This table lists the effective hole mass, mean nearest-neighbour distance and formation energy of 6 crystals of space group Pmm2, calculated with PBE in Quantum ESPRESSO.

```
crystal      hole mass (mₑ)  mean nearest-neighbour distance (Å)  formation energy (eV/atom)
MgZn3Se4              0.284                                 2.49                       -0.83
ZrTiPb2O6             0.574                                 2.04                       -2.40
SrZrTiPbO6            0.588                                 2.06                       -2.78
TiSnPb2O6             0.625                                 2.04                       -1.80
ZrHf2GeO8             1.407                                 2.01                       -2.85
CsRbNa4B2O6           2.669                                 1.90                       -1.95
```

At 2.49 Å, the mean nearest-neighbour distance of MgZn3Se4 is the largest mean nearest-neighbour distance here. The smallest mean nearest-neighbour distance is that of CsRbNa4B2O6, at 1.90 Å. In most cases, the crystals with a larger effective hole mass show a smaller mean nearest-neighbour distance. Not every pair fits. The effective hole mass of SrZrTiPbO6 is larger than that of ZrTiPb2O6 (0.588 mₑ against 0.574 mₑ), and still the mean nearest-neighbour distance of SrZrTiPbO6 is larger (2.06 Å against 2.04 Å).